The table holds lattice parameter c, formation energy and volume per atom for 7 crystals of space group I-42d that contain sulfur. The values come from HSE06 calculations run in VASP.

```
crystal  c (Å)  formation energy (eV/atom)  volume per atom (Å³)
LiAlS2   10.20                       −1.41                  19.7
LiGaS2   10.31                       −1.14                  20.0
AlAgS2   10.38                       −0.89                  21.3
CuInS2   11.18                       −0.63                  21.5
NaGaS2    9.33                       −1.07                  23.1
KGaS2     8.59                       −1.11                  25.4
Cd2TeS   12.40                       −0.64                  30.0
```

Formation energy and lattice parameter c tend to rise together in this table. NaGaS2 and LiGaS2 do not fit. The formation energy is higher for NaGaS2 (−1.07 eV/atom against −1.14 eV/atom), while the lattice parameter c of NaGaS2 is smaller (9.33 Å against 10.31 Å). Lattice parameter c ranges from 8.59 Å for KGaS2 to 12.40 Å for Cd2TeS.